A look at mean nearest-neighbour distance, elastic constant C12 and transverse speed of sound in crystals that contain tantalum

For 13 crystals that contain tantalum, we calculated the mean nearest-neighbour distance, elastic constant C12 and transverse speed of sound. The calculations used PBEsol and were carried out in VASP 6.6.1.

```
crystal,structure,mean nearest-neighbour distance (Å),C12 (GPa),transverse speed of sound (km/s)
TaRe2,I4/mmm,2.72,250.27,2.7
HfTaC2,P4/mmm,2.25,204.69,4.0
TaW2Mo,F-43m,2.75,184.45,2.8
TaV2W,Heusler,2.67,174.61,2.1
ZrTaGe2,P4/mmm,2.64,164.51,2.5
TaMo2,I4/mmm,2.73,162.67,3.0
TiTaN,P3m1,2.11,155.05,3.5
Ta7Ir,Pm-3,2.65,153.16,2.3
TaAlPt,half-Heusler,2.60,147.33,2.6
TiTaNb2,Heusler,2.82,146.67,1.7
TaFe2,cubic Laves,2.51,139.91,2.9
Ca2TaAlO6,Fm-3m,2.05,108.87,4.4
Ti2TaSi2,P4/mbm,2.49,98.33,4.0
```

Crystals with a higher transverse speed of sound tend to have a smaller mean nearest-neighbour distance. The tendency does not hold for TaW2Mo and Ta7Ir. Of the two, TaW2Mo has the higher transverse speed of sound, at 2.8 km/s compared with 2.3 km/s. But its mean nearest-neighbour distance of 2.75 Å is larger than the 2.65 Å of Ta7Ir. Ca2TaAlO6 has the highest transverse speed of sound in the table. The lowest belongs to TiTaNb2.